Listed here are 20 crystals that contain oxygen together with their electronic permittivity and minimum direct gap. The calculations used LDA as implemented in Quantum ESPRESSO 7.5. Before these calculations, all structures had been relaxed with PBEsol. The mean atomic mass follows directly from each formula and is not a result of the calculations.

| crystal | structure | electronic relative permittivity | minimum direct gap (eV) | mean atomic mass (u) |
|---|---|---|---|---|
| NaSbO2 | P4mm | 6.599 | 1.38 | 44.19 |
| TiO2 | rutile | 7.980 | 1.81 | 26.62 |
| BaTiO3 | cubic perovskite | 6.807 | 1.85 | 46.64 |
| SnPbO3 | P4mm | 5.950 | 2.06 | 74.78 |
| ScInO3 | P3m1 | 5.223 | 2.16 | 41.55 |
| PbTiO3 | P4mm | 7.167 | 2.18 | 60.61 |
| AlTlO2 | Fd-3m | 5.411 | 2.37 | 65.84 |
| KNbO3 | Amm2 | 5.574 | 2.74 | 36.00 |
| KAlO2 | Fd-3m | 2.672 | 2.78 | 24.52 |
| NaNbO3 | Amm2 | 5.348 | 2.90 | 32.78 |
| RbNbO3 | Amm2 | 5.371 | 2.94 | 45.27 |
| RbAlO2 | Fd-3m | 2.856 | 3.25 | 36.11 |
| GeO2 | P3_221 | 3.204 | 3.36 | 34.88 |
| LiNbO3 | R3c | 5.466 | 3.49 | 29.57 |
| Mg3ZnO4 | P4/mmm | 3.708 | 3.54 | 25.29 |
| AlAsO4 | I-4 | 2.459 | 4.34 | 27.65 |
| Li3ClO | Pm-3m | 3.254 | 4.65 | 14.45 |
| SiO2 | I4_1/amd | 3.265 | 6.79 | 20.03 |
| LiBO2 | I-42d | 2.962 | 7.17 | 12.44 |
| BeO | P4_2/mnm | 3.022 | 7.20 | 12.51 |

On the whole, electronic permittivity runs against minimum direct gap: where the minimum direct gap is larger, the electronic permittivity tends to be lower. The trend does not hold for Mg3ZnO4 and KAlO2. Although the minimum direct gap of Mg3ZnO4 is larger (3.54 eV versus 2.78 eV), its electronic permittivity is higher (3.708 versus 2.672). Another case runs against the tendency. The minimum direct gap of SiO2 (6.79 eV) is larger than that of RbAlO2 (3.25 eV), whereas the electronic permittivity of SiO2 (3.265) is higher than the electronic permittivity of RbAlO2 (2.856). The electronic permittivity changes without a fixed direction along NaNbO3 5.348, KNbO3 5.574, RbNbO3 5.371, in which a single element moves down its group. Close in minimum direct gap, at 2.74 eV and 2.78 eV, the crystals KNbO3 and KAlO2 are far apart in electronic permittivity, at 5.574 and 2.672. The mean electronic permittivity is 7.318 among the 3 crystals that contain titanium and 4.256 among the others.